The table below gives the density and Poisson's ratio of 6 crystals of three elements, which I calculated with PBE in GPAW. Because PBE usually gives slightly larger volumes than measured, the densities here are likely slightly too low.

```
crystal           density (g/cm³)  Poisson's ratio
ZrHfO4 (P-4m2)              8.113             0.37
CdPbSe2 (R-3m)              7.469             0.32
RbKCl2 (P4/mmm)             2.720             0.30
Sc3PbSe4 (Pm-3m)            5.947             0.29
WSiGe (I4mm)               10.822             0.19
Ge2TeSe (R-3m)              5.912             0.18
```

In this set, knowing the Poisson's ratio of a crystal tells little about its density. At the top end of density is WSiGe with 10.822 g/cm³. At the bottom end is RbKCl2 with 2.720 g/cm³.